Calculated formation energy, density and mean nearest-neighbour distance of crystals that contain mercury

Below are 11 crystals that contain mercury with their formation energy, density and mean nearest-neighbour distance, as calculated using VASP with SCAN. Unlike the other columns, the mean atomic mass is taken from the formula rather than calculated.

```
crystal           structure  mean atomic mass (u)  formation energy (eV/atom)  density (g/cm³)  mean nearest-neighbour distance (Å)
HgSb3            Cu3Au type                141.47                        0.30            8.881                                3.344
KGaHg2                F-43m                127.50                       -0.02            8.210                                3.224
CsHgBr3    cubic perovskite                114.64                       -1.24            5.448                                3.027
Ti3Hg            Cu3Au type                 86.05                       -0.20            8.335                                2.894
In2HgTe4              I-42m                134.38                       -0.34            6.349                                2.814
Hg4Se3S                P3m1                133.92                       -0.17            7.862                                2.622
Hg3SeS2               I-4m2                124.14                       -0.17            7.678                                2.580
Zr2CdHgS6               R32                 68.78                       -1.16            5.066                                2.495
ZrHgS3                 R-3c                 77.60                       -1.05            5.697                                2.492
GaAgHg2S4            Pmn2_1                 88.38                       -0.38            6.247                                2.383
TaHgO3     cubic perovskite                 85.91                       -2.02           11.168                                2.164
```

- Crystals with a higher mean atomic mass mostly have a larger mean nearest-neighbour distance as well, though not in every case.
- Against the tendency, Hg4Se3S shows a higher mean atomic mass than CsHgBr3 (133.92 u vs. 114.64 u), while its mean nearest-neighbour distance is smaller (2.622 Å vs. 3.027 Å).
- Hg3SeS2 and Ti3Hg form a further exception. Hg3SeS2 has the higher mean atomic mass (124.14 u against 86.05 u), yet its mean nearest-neighbour distance (2.580 Å) is smaller than that of Ti3Hg (2.894 Å).
- Similar mean atomic mass does not guarantee similar mean nearest-neighbour distance: Ti3Hg (86.05 u, 2.894 Å) and TaHgO3 (85.91 u, 2.164 Å) are a case in point.
- At the top of the mean nearest-neighbour distance range sits HgSb3 with 3.344 Å. At the bottom is TaHgO3 with 2.164 Å.